We calculate the change in volume per atom and gap between filled and empty levels of 6 iron-doped crystals that contain silicon with PBE, using the unnamed code, and collect the values in the table below.

```
crystal     crystal structure                      defect  change in volume (%)  gap between filled and empty levels (eV)
CoSi                    P2_13  Fe-doped, cell of 32 atoms                 0.118                                       0.0
Si3GeO8                  Immm  Fe-doped, cell of 36 atoms                 1.022                                       0.6
Zn2SiGeAs4                I-4  Fe-doped, cell of 32 atoms                -0.718                                       0.0
YScSi2O7                   C2  Fe-doped, cell of 33 atoms                 1.260                                       0.7
RuSi                    P2_13  Fe-doped, cell of 64 atoms                -0.492                                       0.2
VCoSi            half-Heusler  Fe-doped, cell of 48 atoms                 0.107                                       0.0
```

Crystals with a larger gap between filled and empty levels mostly have a larger change in volume per atom as well. The tendency does not hold between Fe-doped RuSi and Fe-doped CoSi: the gap between filled and empty levels is 0.2 eV for Fe-doped RuSi and 0.0 eV for Fe-doped CoSi, but the change in volume per atom is -0.492 % for Fe-doped RuSi and 0.118 % for Fe-doped CoSi, so Fe-doped RuSi has the smaller change in volume per atom.